Computed maximum shift of a host atom and outward shift of the neighbours of tin vacancies

Listed below are 16 tin vacancies. For each, the maximum shift of a host atom and outward shift of the neighbours were obtained by calculation with PET-OMat-S+D3(BJ) in UPET 0.3.1.

| crystal | crystal structure | defect | max. shift of a host atom (Å) | mean outward shift of neighbours (Å) |
|---|---|---|---|---|
| HfSn3S8 | Cm | Sn vacancy (site 2 of 3), cell of 23 atoms | 1.946 | -0.34 |
| PtSnSeS3 | P3m1 | Sn vacancy, cell of 23 atoms | 1.777 | 0.09 |
| ZrSn2S6 | C2/m | Sn vacancy, cell of 26 atoms | 1.259 | 0.14 |
| Sn3SeS5 | P3m1 | Sn vacancy (site 1 of 3), cell of 35 atoms | 1.208 | 0.02 |
| TiSn2Se6 | P-3m1 | Sn vacancy, cell of 35 atoms | 1.062 | -0.07 |
| TiSn3Se4S4 | P3m1 | Sn vacancy (site 1 of 3), cell of 47 atoms | 1.042 | -0.05 |
| CdSnCl6 | – | Sn vacancy, sheet, cell of 31 atoms | 0.451 | -0.27 |
| MoSn2 | P6_222 | Sn vacancy, cell of 26 atoms | 0.374 | -0.09 |
| Ge3Sn3N8 | Pm | Sn vacancy (site 1 of 3), cell of 27 atoms | 0.373 | 0.00 |
| Mg2SiSnN4 | I-4 | Sn vacancy, cell of 31 atoms | 0.205 | 0.20 |
| GeSnO4 | Pmn2_1 | Sn vacancy, cell of 23 atoms | 0.190 | 0.04 |
| Sn3N4 | Fd-3m | Sn vacancy (6-fold site), cell of 27 atoms | 0.172 | 0.16 |
| SiSnC2 | P3m1 | Sn vacancy (site 1 of 2), cell of 31 atoms | 0.151 | 0.02 |
| ZrHfSnSe6 | P3m1 | Sn vacancy, cell of 35 atoms | 0.082 | -0.07 |
| HfSiGe2Sn4O16 | Fmmm | Sn vacancy (site 2 of 2), cell of 23 atoms | 0.061 | 0.02 |
| SiGe3Sn2N8 | R3m | Sn vacancy (4-fold site), cell of 27 atoms | 0.054 | 0.02 |

- The outward shift of the neighbours ranges from -0.34 Å for the Sn vacancy in HfSn3S8 to 0.20 Å for the Sn vacancy in Mg2SiSnN4.
- No systematic dependence of the maximum shift of a host atom on the outward shift of the neighbours can be discerned among the crystals listed.
- Averaged over the 3 crystals that contain hafnium, the outward shift of the neighbours is -0.13 Å, compared with 0.02 Å for the others.